## Computed surface energy and mean nearest-neighbour distance for films that contain aluminium

Using UPET, PET-OMat-S calculations were carried out for 7 films that contain aluminium. The table holds their calculated surface energy and mean nearest-neighbour distance.

```
crystal	crystal structure	film	surface energy (J/m²)	mean nearest-neighbour distance (Å)
AlP(10-10)	wurtzite	16.7 Å	0.79	2.354
Al6As5P(010)	Cm	18.1 Å	0.71	2.432
Al4Ni3Pt(110)	P4/mmm	6.1 Å	1.40	2.489
Al2Ru(110)	antifluorite	10.2 Å	1.36	2.498
Al2NiRu(110)	P4/mmm	6.4 Å	1.89	2.512
TiAl2(100)	Cmmm	11.8 Å	1.71	2.738
TiAl3(100)	I4/mmm	7.8 Å	1.62	2.744
```

Of all entries, TiAl3(100) gave the largest mean nearest-neighbour distance (2.744 Å) and AlP(10-10) the smallest (2.354 Å). Crystals with a higher surface energy mostly had a larger mean nearest-neighbour distance as well. Al2NiRu(110) and TiAl3(100) went against this tendency. Al2NiRu(110) had the higher surface energy (1.89 J/m² against 1.62 J/m²), yet its mean nearest-neighbour distance (2.512 Å) was smaller than that of TiAl3(100) (2.744 Å).